# Crystals of space group R3, calculated band gaps

The table lists band gaps for 14 crystals of space group R3, calculated with PBE in SIESTA 5.4.2. Structures were relaxed beforehand with PBEsol. The mean atomic mass is not calculated but follows from the formula.

```
crystal	mean atomic mass (u)	band gap (eV)
Mg2CdHg3O6	71.6	0.00
Ta3MoSe6	111.3	0.00
Co3PdSi4	49.4	0.00
Co3RuSi4	48.8	0.00
GaFe2BiO6	48.6	0.00
AlGa2InSe6	75.5	0.00
AlGa2InS6	47.4	1.06
Mg2Zn3CdO6	37.8	1.41
AlIn3O6	46.7	1.76
Y4AlGaN6	44.7	2.08
Y2AlN3	41.1	2.58
AlGa2InO6	37.7	2.65
ScGa2InO6	39.5	2.85
LuAl3O6	35.2	5.09
```

The series AlGa2InO6 2.65 eV, AlGa2InS6 1.06 eV, AlGa2InSe6 0.00 eV changes one element down a group, and the band gap drops with each step. As the mean atomic mass rises, the band gap mostly falls. The trend does not hold for Y4AlGaN6 and Mg2Zn3CdO6. Y4AlGaN6 has the higher mean atomic mass, 44.7 u against 37.8 u, but its band gap is larger, 2.08 eV against 1.41 eV.